## Minimum direct gaps of crystals that contain indium

For 12 crystals that contain indium we calculated the minimum direct gaps with PBEsol0 in PySCF 2.15.1, and the results are gathered in the table below. The crystal structures used here had been relaxed beforehand with r2SCAN. Note on the columns: the mean atomic mass follows from the formula alone and does not depend on the calculations.

| crystal | structure | mean atomic mass (u) | minimum direct gap (eV) |
|---|---|---|---|
| InCuSe2 | P-4m2 | 84 | 0.82 |
| AlIn2SbAs2 | Imm2 | 88 | 1.10 |
| AlIn3Sb2As2 | C2 | 96 | 1.14 |
| AlIn2SbAs2 | I-4m2 | 88 | 1.15 |
| AlIn2SbP2 | Imm2 | 73 | 1.51 |
| AlIn2SbP2 | I-4m2 | 73 | 1.62 |
| AlIn3As2P2 | C2 | 73 | 1.85 |
| Al3InSbP3 | Pmm2 | 51 | 2.17 |
| Al2InAs3 | P3m1 | 66 | 2.19 |
| Al3InP3N | Pmm2 | 38 | 2.32 |
| LiInSe2 | P-4m2 | 70 | 2.58 |
| Al3InAsP3 | Pmm2 | 45 | 2.88 |

Crystals with a higher mean atomic mass mostly have a smaller minimum direct gap, although the trend is not strict. The tendency does not hold for AlIn3Sb2As2 and InCuSe2. Although the mean atomic mass of AlIn3Sb2As2 is higher (96 u against 84 u), its minimum direct gap is larger than that of InCuSe2 (1.14 eV against 0.82 eV).

A further exception is found in LiInSe2 and Al3InSbP3, where LiInSe2 has the higher mean atomic mass of the two (70 u versus 51 u) while its minimum direct gap (2.58 eV) is larger than that of Al3InSbP3 (2.17 eV). The minimum direct gap ranges from 0.82 eV for InCuSe2 up to 2.88 eV for Al3InAsP3. Taken as a group, the 6 crystals that contain antimony have a mean minimum direct gap of 1.45 eV, the others one of 2.11 eV.